Calculated values of band gap and formation energy are given below for 8 crystals that contain oxygen. All were obtained with r2SCAN in VASP.

| crystal | structure | band gap (eV) | formation energy (eV/atom) |
|---|---|---|---|
| HfTiPb2O6 | Imm2 | 2.7 | -2.7102 |
| AlBiO3 | P6_3/mmc | 1.8 | -2.1127 |
| Sr2Ca2BiSbO | I4mm | 1.2 | -1.8446 |
| TaVIr2O8 | Cmm2 | 0.4 | -1.9478 |
| AuO2 | Fd-3m | 0.0 | 0.3068 |
| CaRu2O6 | P-31m | 0.0 | -1.6017 |
| Li2SnPbO4 | P-6m2 | 0.0 | -1.5782 |
| CoPtO2 | R-3m | 0.0 | -1.0950 |

The highest formation energy in the table is found for AuO2 (0.3068 eV/atom), the lowest for HfTiPb2O6 (-2.7102 eV/atom). The formation energy and the band gap tend to move in opposite directions, a higher formation energy usually being accompanied by a smaller band gap. An exception is seen for Sr2Ca2BiSbO and TaVIr2O8: Sr2Ca2BiSbO has the higher formation energy of the two (-1.8446 eV/atom against -1.9478 eV/atom), yet its band gap is larger (1.2 eV against 0.4 eV).